This table brings together 16 point defects in crystals that contain silicon and their density of states near the Fermi level and change in volume per atom. The numbers come from PBEsol calculations run in VASP.

<table>
<tr><th>crystal</th><th>crystal structure</th><th>defect</th><th>DOS within 0.4 eV of the Fermi level (states/eV per atom)</th><th>change in volume (%)</th></tr>
<tr><td>Fe3Si</td><td>Fm-3m</td><td>As-doped, cell of 32 atoms</td><td>0.82</td><td>0.63</td></tr>
<tr><td>CoNiPt2Si2</td><td>R3m</td><td>25% Zn</td><td>0.71</td><td>0.76</td></tr>
<tr><td>Ca2MnFeSi2</td><td>P-4m2</td><td>Co-doped, cell of 24 atoms</td><td>0.70</td><td>-0.24</td></tr>
<tr><td>MoSiC2</td><td>P-4m2</td><td>12.5% Cr</td><td>0.61</td><td>-0.98</td></tr>
<tr><td>ZrTi2PdSi4</td><td>Pm</td><td>12.5% Ge</td><td>0.48</td><td>1.18</td></tr>
<tr><td>VSi2</td><td>P6_222</td><td>16.7% Ge</td><td>0.47</td><td>2.32</td></tr>
<tr><td>Hf2CuAuSi4</td><td>P-4m2</td><td>Ag-doped, cell of 32 atoms</td><td>0.36</td><td>1.19</td></tr>
<tr><td>TiNiSi4</td><td>P4/mmm</td><td>Co-doped, cell of 24 atoms</td><td>0.35</td><td>-0.13</td></tr>
<tr><td>TaNbSi4</td><td>P2</td><td>W-doped, cell of 36 atoms</td><td>0.31</td><td>-0.63</td></tr>
<tr><td>Ni3PtSi4</td><td>Pm</td><td>16.7% Au</td><td>0.30</td><td>4.50</td></tr>
<tr><td>ZrCuSiAs</td><td>P4/nmm</td><td>12.5% Ni</td><td>0.26</td><td>-0.79</td></tr>
<tr><td>TaWSi4</td><td>C2/m</td><td>16.7% Nb</td><td>0.25</td><td>0.65</td></tr>
<tr><td>NiPdSi</td><td>P-62m</td><td>Sb-doped, cell of 27 atoms</td><td>0.23</td><td>3.20</td></tr>
<tr><td>SiC</td><td>Pmma</td><td>P-doped, cell of 32 atoms</td><td>0.20</td><td>-0.83</td></tr>
<tr><td>Si5Sn3</td><td>P3m1</td><td>16.7% Al</td><td>0.20</td><td>-2.38</td></tr>
<tr><td>Si5GeC4</td><td>Cm</td><td>As-doped, cell of 30 atoms</td><td>0.14</td><td>4.89</td></tr>
</table>

In this table, the density of states near the Fermi level and the change in volume per atom show no clear relation to each other. Looking down the change in volume per atom column, the largest value belongs to As-doped Si5GeC4 (4.89 %) and the smallest to Si5Sn3 with 16.7% Al (-2.38 %).